Electron affinity, minimum direct gap and surface energy of films that contain sulfur

For 10 films that contain sulfur, the electron affinity, minimum direct gap and surface energy given here were calculated with PBE, using VASP.

```
crystal            crystal structure    film  electron affinity (eV)  minimum direct gap (eV)  surface energy (J/m²)
Mg2SeS(11-20)                   P3m1  10.3 Å                    3.29                    2.930                    0.5
LiGaS2(110)                    I-42d   4.0 Å                    3.33                    3.224                    0.3
MgZnSeS(11-20)                  P3m1   6.0 Å                    3.42                    2.672                    0.4
ZnCd2S3(100)                   I-4m2   4.1 Å                    3.76                    2.180                    0.3
ZnCdHg2S4(010)                    Cm   4.1 Å                    4.13                    1.696                    0.2
Cd3Hg2SeS4(11-20)                R3m   6.4 Å                    4.43                    1.281                    0.3
ZnHgSeS(11-20)                  P3m1   8.3 Å                    4.51                    1.344                    0.2
SnS2(110)                      I-42d  10.9 Å                    5.06                    1.507                    0.5
AlGaS3(001)                     C2/m  20.6 Å                    5.14                    1.556                    0.6
Ga2S3(11-20)                    R-3c   9.3 Å                    5.62                    0.695                    0.3
```

The largest electron affinity in the table belongs to Ga2S3(11-20) (5.62 eV), the smallest to Mg2SeS(11-20) (3.29 eV). The minimum direct gap and the electron affinity tend to move in opposite directions: where the minimum direct gap is larger, the electron affinity is mostly smaller. An exception is AlGaS3(001) compared with Cd3Hg2SeS4(11-20): its minimum direct gap is larger, 1.556 eV against 1.281 eV, yet its electron affinity, 5.14 eV, is larger than the 4.43 eV of Cd3Hg2SeS4(11-20).